We computed the net spin moment per atom, Fermi velocity, degree of spin polarisation near the Fermi level and density of states near the Fermi level of 18 crystals that contain ruthenium with LDA (VWN) in FLEUR. The values are listed below. We did not relax the structures again. They had already been relaxed with PBEsol.

```
crystal            net moment per atom (μB)  mean Fermi velocity (×10⁵ m/s)  degree of spin polarisation (%)  DOS within 0.2 eV of the Fermi level (states/eV per atom)
TaCoNiRu (Pmmm)                        0.16                           2.760                              1.6                                                      0.997
CoNi2Ru (F-43m)                        0.71                           1.382                              4.1                                                      1.974
CoRu (R-3m)                            0.14                           4.081                              7.1                                                      1.376
CoNiCuRu (F-43m)                       0.74                           1.207                              7.1                                                      1.977
Ru3Si (Fm-3m)                          0.33                           2.197                              8.5                                                      1.492
CoNiRu2 (Cm)                           0.20                           2.990                             12.5                                                      1.386
NiPt2Ru (Heusler)                      0.40                           2.519                             15.1                                                      1.422
CoRu2 (Fmmm)                           0.76                           3.078                             19.0                                                      1.751
CoAgPtRu (Pmmm)                        0.69                           2.503                             19.6                                                      1.624
TaAlCoRu (Pmmm)                        0.12                           2.978                             22.3                                                      0.749
AlCoCuRu (P4mm)                        0.31                           2.426                             30.5                                                      1.304
NiAg2Ru (Heusler)                      0.56                           2.598                             44.0                                                      0.749
FeRu2Sn (Heusler)                      0.98                           3.096                             44.6                                                      0.783
TiCoNiRu (F-43m)                       0.65                           1.539                             50.2                                                      0.967
TaCoAgRu (Pmmm)                        0.17                           2.617                             56.5                                                      0.736
HfCoNiRu (F-43m)                       0.64                           1.789                             57.2                                                      0.876
TaCoNiRu (F-43m)                       0.47                           1.694                             77.5                                                      1.026
MnCoRuSi (F-43m)                       1.00                           1.790                             97.3                                                      0.558
```

The degree of spin polarisation near the Fermi level is highest for MnCoRuSi (97.3 %) and lowest for TaCoNiRu (Pmmm) (1.6 %). In most cases, a higher degree of spin polarisation near the Fermi level goes together with a lower density of states near the Fermi level. CoRu2 is an exception to this trend: its degree of spin polarisation near the Fermi level is higher than that of TaCoNiRu (Pmmm) (19.0 % against 1.6 %), yet its density of states near the Fermi level is higher (1.751 states/eV per atom against 0.997 states/eV per atom).